VASP was used with r2SCAN+rVV10 to calculate the shear modulus and formation energy of 10 crystals that contain boron. The table gives the results.

```json
[
  {"crystal": "BN", "structure": "P-6m2", "shear modulus (GPa)": 101.80, "formation energy (eV/atom)": -1.45},
  {"crystal": "GaB5N6", "structure": "P-62m", "shear modulus (GPa)": 84.53, "formation energy (eV/atom)": -1.11},
  {"crystal": "BP", "structure": "wurtzite", "shear modulus (GPa)": 176.00, "formation energy (eV/atom)": -0.49},
  {"crystal": "LaB6", "structure": "Pm-3m", "shear modulus (GPa)": 139.28, "formation energy (eV/atom)": -0.63},
  {"crystal": "B2PN", "structure": "P-6m2", "shear modulus (GPa)": 46.61, "formation energy (eV/atom)": 0.07},
  {"crystal": "BP", "structure": "P-6m2", "shear modulus (GPa)": 46.92, "formation energy (eV/atom)": -0.08},
  {"crystal": "BP", "structure": "P6_3/mmc", "shear modulus (GPa)": 49.65, "formation energy (eV/atom)": -0.08},
  {"crystal": "BN", "structure": "zinc blende", "shear modulus (GPa)": 403.94, "formation energy (eV/atom)": -1.43},
  {"crystal": "BN", "structure": "R3m", "shear modulus (GPa)": 103.25, "formation energy (eV/atom)": -1.45},
  {"crystal": "Ga5BN6", "structure": "P-62m", "shear modulus (GPa)": 52.71, "formation energy (eV/atom)": -0.39}
]
```

The shear modulus ranges from 46.61 GPa for B2PN to 403.94 GPa for BN (zinc blende). Where the shear modulus is higher, the formation energy is mostly lower. BP (wurtzite) and BN (P-6m2) break the tendency. With 176.00 GPa, the shear modulus of BP (wurtzite) is higher than the 101.80 GPa of BN (P-6m2). Its formation energy, -0.49 eV/atom, is higher than the -1.45 eV/atom of BN (P-6m2).